### Lattice parameter a and density in a set of crystals of space group P-62m that contain arsenic

The lattice parameter a and density shown here for 11 crystals of space group P-62m that contain arsenic were obtained by calculation, with PBEsol as the method and Quantum ESPRESSO as the program. The mean atomic mass is not a calculated result. It follows directly from the formula.

```
crystal     a (Å)  density (g/cm³)  mean atomic mass (u)
Mg4AsCl5    7.482              2.3                  34.9
Mg4AsBr5    7.819              3.3                  57.2
Mg4AsI5     8.285              3.8                  80.7
ScV3As5     7.945              4.6                  63.6
V3As2Se3    7.016              6.6                  67.4
MnCrNi2As2  6.096              8.1                  62.4
Ni2As       6.055              8.8                  64.1
Ni6BAs2     6.019              8.8                  57.0
MnRuAs      6.450              8.9                  77.0
ZrRuAs      6.553              9.2                  89.1
TaAs        6.439             10.8                 127.9
```

There is an inverse tendency here: a larger lattice parameter a usually comes with a lower density. One exception is ZrRuAs compared with MnCrNi2As2. Although the lattice parameter a of ZrRuAs is larger, at 6.553 Å against 6.096 Å, its density of 9.2 g/cm³ is higher than the 8.1 g/cm³ of MnCrNi2As2. Averaged over the 3 crystals that contain magnesium, the lattice parameter a comes to 7.862 Å. For the remaining crystals the mean is 6.572 Å. No crystal in the table exceeds Mg4AsI5 in lattice parameter a, which reaches 8.285 Å there, and none falls below Ni6BAs2, at 6.019 Å. Consider the series Mg4AsCl5 7.482 Å, Mg4AsBr5 7.819 Å, Mg4AsI5 8.285 Å. Only one element changes, moving down its group, and each step brings a larger value of the lattice parameter a.